We calculate elastic constant C44, shear modulus and transverse speed of sound for 9 crystals of space group R-3 with SevenNet-0, using SevenNet 0.13.0, and list them below.

| crystal | C44 (GPa) | shear modulus (GPa) | transverse speed of sound (km/s) |
|---|---|---|---|
| Al2O3 | 87 | 119.0 | 5.68 |
| Ga2O3 | 50 | 70.6 | 3.46 |
| MnNiO3 | 63 | 61.4 | 3.37 |
| SiPbB2O6 | 35 | 54.7 | 3.17 |
| Ta3RuO8 | 70 | 68.2 | 2.63 |
| BePdF6 | 34 | 29.8 | 2.63 |
| ZnGeO3 | 13 | 35.9 | 2.45 |
| AlInS3 | 10 | 16.4 | 2.04 |
| WMo6 | 34 | 11.4 | 1.00 |

The highest elastic constant C44 belongs to Al2O3 (87 GPa), the lowest to AlInS3 (10 GPa). Sorting by shear modulus roughly sorts by elastic constant C44 too: the higher the shear modulus, the higher the elastic constant C44, on the whole. Exceptions exist, among them ZnGeO3 and WMo6. The shear modulus of ZnGeO3 is higher (35.9 GPa versus 11.4 GPa), while its elastic constant C44 is lower (13 GPa versus 34 GPa).